The table lists work function and density of states near the Fermi level for 17 films that contain tungsten. All values were calculated at the r2SCAN level with GPAW 26.7.0. The crystal structures were relaxed beforehand with PBE.

\begin{tabular}{lrrrr}
\hline
crystal & crystal structure & film & work function (eV) & DOS within 0.2 eV of the Fermi level (states/eV per atom) \\
\hline
TaW2N3(10-10) & – & 8 Å, Ta at the surface & 4.26 & 0.603 \\
WB(001) & Cmcm & 9.3 Å & 4.49 & 0.567 \\
W3SiGe5(010) & Fmm2 & 7.1 Å & 4.42 & 0.589 \\
WSi2(001) & I4/mmm & 7.9 Å & 4.63 & 0.487 \\
TaPtWSi2Ge(100) & – & 8 Å, Pt at the surface & 4.80 & 0.630 \\
WMo3Si8(010) & Immm & 7.9 Å & 4.57 & 0.375 \\
Pt2W5Si5Ge3(100) & – & 8 Å, Pt at the surface & 4.84 & 0.688 \\
WMoSi4(010) & P2\_1/m & 9.1 Å & 4.26 & 0.419 \\
W2MoSi6(110) & C2/m & 8.5 Å & 4.64 & 0.331 \\
W2Mo3(100) & C2/m & 19.4 Å & 4.10 & 0.619 \\
TiTa2W3(100) & P2/m & 8.4 Å & 3.87 & 1.087 \\
WMo6(001) & C2/m & 10.4 Å & 3.80 & 0.865 \\
CoWP(010) & Pnma & 3.8 Å & 4.56 & 0.902 \\
WSiGe(001) & Cmcm & 4.6 Å & 4.83 & 0.770 \\
WGe2(101) & I4/mmm & 9.3 Å & 4.88 & 0.382 \\
WMo(010) & Cmmm & 9.0 Å & 4.78 & 0.792 \\
TaNbWGe6(001) & – & 14 Å, W at the surface & 4.69 & 0.464 \\
\hline
\end{tabular}

The work function does not follow the density of states near the Fermi level in any obvious way. Of all entries, TiTa2W3(100) has the highest density of states near the Fermi level, 1.087 states/eV per atom. W2MoSi6(110) has the lowest one, 0.331 states/eV per atom.